Band gaps of crystals that contain nitrogen

The table lists band gaps for 14 crystals that contain nitrogen, calculated with HSE06 in VASP. Structures were relaxed beforehand with PBEsol. The mean atomic mass column comes from the formula alone.

| crystal | structure | band gap (eV) | mean atomic mass (u) |
|---|---|---|---|
| Li3N | P6/mmm | 2.0 | 9 |
| NaNO2 | Imm2 | 4.4 | 17 |
| ScGaN2O8 | P-4 | 6.0 | 23 |
| Sc3Al2BN6 | C2/m | 1.2 | 24 |
| Sc2Al2GaN5 | Imm2 | 3.7 | 28 |
| Ge2SiN4 | P2_1/m | 4.5 | 33 |
| Sc2Al2GaInN6 | P4mm | 1.7 | 34 |
| InAlN2 | R3m | 1.9 | 42 |
| YGaN2 | R-3m | 2.6 | 47 |
| RbTiCuPN | Pmm2 | 0.9 | 48 |
| YGa2InN4 | P2/m | 1.3 | 50 |
| AlB4Sb4N | R3m | 0.0 | 57 |
| Ga2InSbN2 | I-4m2 | 0.0 | 67 |
| Ba3BiN | P6_3/mmc | 1.4 | 127 |

As the band gap rises, the mean atomic mass mostly falls. The trend does not hold for YGaN2 and Sc3Al2BN6. YGaN2 has the larger band gap, 2.6 eV against 1.2 eV, but its mean atomic mass is higher, 47 u against 24 u.